We begin with a table of 11 point defects in crystals that contain platinum. It shows the change in volume per atom and density of states near the Fermi level of each crystal, calculated in VASP with LAK.

| crystal | crystal structure | defect | change in volume (%) | DOS within 0.4 eV of the Fermi level (states/eV per atom) |
|---|---|---|---|---|
| PtSi | Pnma | 25% Ga | 1.332 | 0.213 |
| Pt3IrSi3Ge | Pm | 16.7% Ga | 1.548 | 0.262 |
| Pt2SiGe | P2_1/m | 25% As | 1.558 | 0.297 |
| PdPt3Si4 | Pmc2_1 | 16.7% Ga | 1.474 | 0.301 |
| MnPtSb | half-Heusler | Pb-doped, cell of 24 atoms | 0.988 | 0.329 |
| Al2Pt | antifluorite | 25% Zn | 0.465 | 0.339 |
| NiPt4Si5 | P3m1 | 20% Al | 0.362 | 0.340 |
| NbAl3Pt2 | Pmc2_1 | 25% Pd | 0.733 | 0.378 |
| Ti2PtIrSi4 | Pm | 25% Hf, +1.5% biaxial strain in the (100) plane | 1.748 | 0.403 |
| FeNiPdPt | Pmmm | 25% Ge | 1.853 | 0.683 |
| PtIr | Pmmn | Au-doped, cell of 32 atoms | 0.571 | 1.167 |

If we compare density of states near the Fermi level and change in volume per atom, no consistent pattern emerges in this set. Among these crystals, the density of states near the Fermi level is highest for Au-doped PtIr and lowest for PtSi with 25% Ga, with values of 1.167 states/eV per atom and 0.213 states/eV per atom respectively.